The table lists the minimum direct gap and lattice parameter a of 10 crystals of space group P3m1, calculated with HISS in the unnamed code. Mean atomic mass: taken from the formula, not from the calculations.

```
crystal,minimum direct gap (eV),mean atomic mass (u),a (Å)
ZnCd3Te4,2.0,114.13,4.530
ZnCd3Se4,2.0,89.81,4.233
Al2Ga4Sb3P3,0.5,65.92,4.069
Al6SbAs4P,1.7,51.19,4.023
Ga6SbAs4P,0.7,72.56,4.004
ZnS,3.9,48.72,3.811
Al2Ga4P3N3,0.6,38.98,3.473
MgHfN2,5.1,57.70,3.241
HfZnN2,4.6,67.97,3.238
SiC,4.5,20.05,3.059
```

Lattice parameter a: maximum 4.530 Å (ZnCd3Te4), minimum 3.059 Å (SiC). In most cases, the crystal with the higher mean atomic mass also has the larger lattice parameter a. An exception: the mean atomic mass of HfZnN2 is higher than that of Al6SbAs4P (67.97 u against 51.19 u), but its lattice parameter a is smaller (3.238 Å against 4.023 Å). Another exception follows from the values. Mean atomic mass: Ga6SbAs4P 72.56 u, Al2Ga4Sb3P3 65.92 u. Lattice parameter a: Ga6SbAs4P 4.004 Å, Al2Ga4Sb3P3 4.069 Å. Thus Ga6SbAs4P has the higher mean atomic mass of the two, while its lattice parameter a is smaller. Average lattice parameter a of the 3 crystals that contain nitrogen: 3.317 Å. Of the others: 3.961 Å.